What follows is a table of 6 crystals of space group P3_221. For each, the effective electron mass, band gap and lattice parameter a come from calculations with PBE, carried out in Quantum ESPRESSO.

```
crystal  electron mass (mₑ)  band gap (eV)  a (Å)
CO2                    1.16           6.13   4.07
AlNO4                  0.58           5.34   4.49
SiO2                   0.51           5.70   5.02
AlPO4                  0.52           5.60   5.05
AlAsO4                 0.53           3.83   5.14
SnO2                   0.37           1.88   5.46
```

The band gap and the lattice parameter a are broadly linked in an inverse way, in that crystals with a larger band gap mostly show a smaller lattice parameter a. One exception is SiO2. Its band gap of 5.70 eV is larger than the 5.34 eV of AlNO4, but its lattice parameter a, at 5.02 Å, is larger than that of AlNO4, at 4.49 Å. The largest lattice parameter a belongs to SnO2 (5.46 Å), while CO2 has the smallest (4.07 Å). Along AlNO4 4.49 Å, AlPO4 5.05 Å, AlAsO4 5.14 Å, which differ only in one element taken from successive rows of the same group, the lattice parameter a increases throughout.